**The mean nearest-neighbour distance and formation energy of crystals that contain silicon from calculation**

For 13 crystals that contain silicon, the mean nearest-neighbour distance and formation energy given below were calculated with SevenNet-l3i5+D3(BJ) in SevenNet 0.13.0. Unlike the other columns, the mean atomic mass comes from the formula, not from the calculations.

```json
[
  {"crystal": "MgSiN2 (Pna2_1)", "mean atomic mass (u)": 20.1, "mean nearest-neighbour distance (Å)": 1.8236, "formation energy (eV/atom)": -1.342},
  {"crystal": "ZrHf2SiO8 (I-4m2)", "mean atomic mass (u)": 50.4, "mean nearest-neighbour distance (Å)": 1.8507, "formation energy (eV/atom)": -3.193},
  {"crystal": "ZrSi2N4 (Cc)", "mean atomic mass (u)": 29.1, "mean nearest-neighbour distance (Å)": 1.7634, "formation energy (eV/atom)": -1.204},
  {"crystal": "HfSiC2 (P6_3mc)", "mean atomic mass (u)": 57.6, "mean nearest-neighbour distance (Å)": 1.9669, "formation energy (eV/atom)": -0.027},
  {"crystal": "Si5GeN8 (Cc)", "mean atomic mass (u)": 23.2, "mean nearest-neighbour distance (Å)": 1.7379, "formation energy (eV/atom)": -1.065},
  {"crystal": "CoSi (P2_13)", "mean atomic mass (u)": 43.5, "mean nearest-neighbour distance (Å)": 2.3007, "formation energy (eV/atom)": -0.761},
  {"crystal": "Si2GeSnO8 (P1)", "mean atomic mass (u)": 31.3, "mean nearest-neighbour distance (Å)": 1.6997, "formation energy (eV/atom)": -2.131},
  {"crystal": "ZrSiGe2O8 (Imm2)", "mean atomic mass (u)": 32.7, "mean nearest-neighbour distance (Å)": 1.8666, "formation energy (eV/atom)": -2.258},
  {"crystal": "HfTiSi2O8 (I-4m2)", "mean atomic mass (u)": 34.2, "mean nearest-neighbour distance (Å)": 1.7023, "formation energy (eV/atom)": -3.042},
  {"crystal": "SiC2N4 (Pm)", "mean atomic mass (u)": 15.4, "mean nearest-neighbour distance (Å)": 1.4974, "formation energy (eV/atom)": 0.136},
  {"crystal": "SiGe2P3 (Cm)", "mean atomic mass (u)": 44.4, "mean nearest-neighbour distance (Å)": 2.3124, "formation energy (eV/atom)": -0.052},
  {"crystal": "SiH22C16Br6N2F2 (P-1)", "mean atomic mass (u)": 16.1, "mean nearest-neighbour distance (Å)": 1.3115, "formation energy (eV/atom)": -0.353},
  {"crystal": "ZrSiO4 (I4_1/amd)", "mean atomic mass (u)": 30.6, "mean nearest-neighbour distance (Å)": 1.7203, "formation energy (eV/atom)": -3.159}
]
```

At the top of the formation energy scale stands SiC2N4 with 0.136 eV/atom, at the bottom ZrHf2SiO8 with −3.193 eV/atom. Ranked by mean atomic mass, the crystals show no orderly sequence in formation energy. A mean formation energy of −2.757 eV/atom is found for the 5 crystals that contain oxygen, compared with −0.584 eV/atom for all others.